For 7 films that contain iron I computed the density of states near the Fermi level, maximum atomic spin moment and mean nearest-neighbour distance with PBEsol in VASP, and the results are collected in the table below.

| crystal | crystal structure | film | DOS within 0.2 eV of the Fermi level (states/eV per atom) | max. spin moment of an atom (μB) | mean nearest-neighbour distance (Å) |
|---|---|---|---|---|---|
| FeCo2Ni3(100) | C2/m | 8.0 Å | 1.142 | 2.83 | 2.4107 |
| VFe(110) | CsCl type | 12.0 Å | 1.137 | 0.86 | 2.4012 |
| FeCo(110) | Cmme | 9.1 Å | 1.030 | 2.71 | 2.3496 |
| Fe3Co(010) | Cmmm | 7.9 Å | 0.964 | 2.69 | 2.3874 |
| RbFe2As2(101) | I4/mmm | 3.6 Å | 0.634 | 2.09 | 2.5377 |
| MnFeCoO3(001) | – | 13 Å, Mn at the surface | 0.537 | 4.20 | 2.0759 |
| MgFeO2(11-20) | R-3m | 7.4 Å | 0.360 | 3.61 | 2.0183 |

Looking at the maximum atomic spin moment, the extremes are MnFeCoO3(001) at 4.20 μB and VFe(110) at 0.86 μB. There is a general tendency for the maximum atomic spin moment to be smaller where the mean nearest-neighbour distance is larger, with some exceptions. The trend breaks for FeCo2Ni3(100) relative to Fe3Co(010), where a larger mean nearest-neighbour distance (2.4107 Å rather than 2.3874 Å) comes with a maximum atomic spin moment that is larger, namely 2.83 μB rather than 2.69 μB. For the 4 crystals that contain cobalt, the mean maximum atomic spin moment is 3.11 μB. The rest of the table averages 2.19 μB.